For 9 films that contain strontium we calculated the minimum direct gap and ionisation energy with HISS, using the unnamed code. The results are collected in the table below. The structures were not relaxed in this step but had already been optimised with PBEsol.

| crystal | crystal structure | film | minimum direct gap (eV) | ionisation energy (eV) |
|---|---|---|---|---|
| Sr2ZnAsP(100) | Cmc2_1 | 6.3 Å | 0.904 | 4.0 |
| Ba6Sr5Pb4S15(100) | – | 11 Å, Pb at the surface | 1.810 | 5.3 |
| Ba6Sr5Ca4S15(100) | – | 11 Å, Ca at the surface | 2.956 | 5.2 |
| Ra4Ba6Sr5S15(100) | – | 11 Å, Ra at the surface | 2.965 | 4.4 |
| Ba2SrS3(100) | – | 11 Å, Ba at the surface | 3.009 | 4.6 |
| Sr2SeO3(100) | – | 10 Å, Se at the surface | 3.230 | 6.1 |
| BaSrCu2O3(100) | – | 13 Å, Sr at the surface | 3.803 | 5.4 |
| Sr2SO3(100) | – | 10 Å, S at the surface | 3.927 | 6.4 |
| SrO2(100) | – | 10 Å, O at the surface | 4.844 | 5.8 |

- The ionisation energy and the minimum direct gap broadly increase together across the table.
- This tendency is not without exceptions. Ba6Sr5Pb4S15(100) has a higher ionisation energy than Ra4Ba6Sr5S15(100) (5.3 eV against 4.4 eV), yet its minimum direct gap is smaller (1.810 eV against 2.965 eV).
- Values of the minimum direct gap range from 0.904 eV for Sr2ZnAsP(100) to 4.844 eV for SrO2(100).
- Of the crystals in the table, 4 contain oxygen. Their mean minimum direct gap is 3.951 eV, whereas the remaining crystals average 2.329 eV.